# Computed values: distance to the site's neighbours and change in volume per atom of point defects in crystals that contain tellurium

The table below lists the distance to the site's neighbours and change in volume per atom of 10 point defects in crystals that contain tellurium, all calculated with PET-OMat-S in UPET 0.3.1.

```
crystal      crystal structure                      defect  mean distance to neighbours (Å)  change in volume (%)
Ni3TeO6                     R3  Al-doped, cell of 40 atoms                             1.98                  -0.8
Mg2TeS                      Cm                      25% Bi                             2.83                   0.3
AuSbTe2                    R3m  Ni-doped, cell of 28 atoms                             2.59                  -1.3
Cd2HgTe2S                 P3m1  Bi-doped, cell of 24 atoms                             2.86                   0.3
Zn3CdTe2Se2               Cmm2  Sb-doped, cell of 32 atoms                             2.88                   1.3
Mg2Zn2TeSe3               Fmm2                      25% Ga                             2.67                   2.4
Zn2Cd3Te5                 Imm2                      10% Cl                             3.03                   2.0
HgTe               zinc blende                    6.25% As                             2.62                  -1.5
ZnHgTeS                    R3m  Bi-doped, cell of 28 atoms                             2.72                   1.0
Sn2TeS3                   Ima2  Ti-doped, cell of 24 atoms                             2.59                  -1.6
```

Looking down the column, Mg2Zn2TeSe3 with 25% Ga has the largest change in volume per atom in the table (2.4 %), while Ti-doped Sn2TeS3 has the smallest (-1.6 %). One trend stands out: when the distance to the site's neighbours is larger, the change in volume per atom is in most cases larger too.

Not every pair follows it. Compare Bi-doped Cd2HgTe2S and Mg2Zn2TeSe3 with 25% Ga: the distance to the site's neighbours of Bi-doped Cd2HgTe2S is 2.86 Å, that of Mg2Zn2TeSe3 with 25% Ga is 2.67 Å, but for the change in volume per atom we find 0.3 % for Bi-doped Cd2HgTe2S and 2.4 % for Mg2Zn2TeSe3 with 25% Ga, so the change in volume per atom of Bi-doped Cd2HgTe2S is smaller. Another counterexample comes from HgTe with 6.25% As and Al-doped Ni3TeO6. If you look at the distance to the site's neighbours, HgTe with 6.25% As has the larger value (2.62 Å against 1.98 Å). Now look at the change in volume per atom. Here HgTe with 6.25% As has -1.5 % and Al-doped Ni3TeO6 has -0.8 %, so the change in volume per atom of HgTe with 6.25% As is smaller than that of Al-doped Ni3TeO6. The 4 crystals that contain zinc have a mean change in volume per atom of 1.7 %. For the others, the mean is -0.8 %.